**Results for crystals with the cubic Laves structure: density and lattice parameter a**

Collected below are the density and lattice parameter a of 10 crystals with the cubic Laves structure, obtained from PBE calculations carried out with VASP 6.6.1.

```
crystal  density (g/cm³)  a (Å)
YPt2                14.0  7.691
ZnW2                13.7  7.494
TlMo2               11.6  7.674
TlO2                 9.5  6.908
RhB2                 8.1  5.893
TlSi2                7.1  7.877
V2Co                 7.0  6.726
Sb2As                6.5  8.657
Si2Se                4.3  7.493
Na2Nb                3.5  8.067
```

- The lattice parameter a ranges from 5.893 Å for RhB2 to 8.657 Å for Sb2As.
- Across these crystals, density and lattice parameter a appear to vary independently of one another.
- Despite an almost equal lattice parameter a, 7.494 Å for ZnW2 and 7.493 Å for Si2Se, the two crystals show a distinctly different density: 13.7 g/cm³ and 4.3 g/cm³, respectively.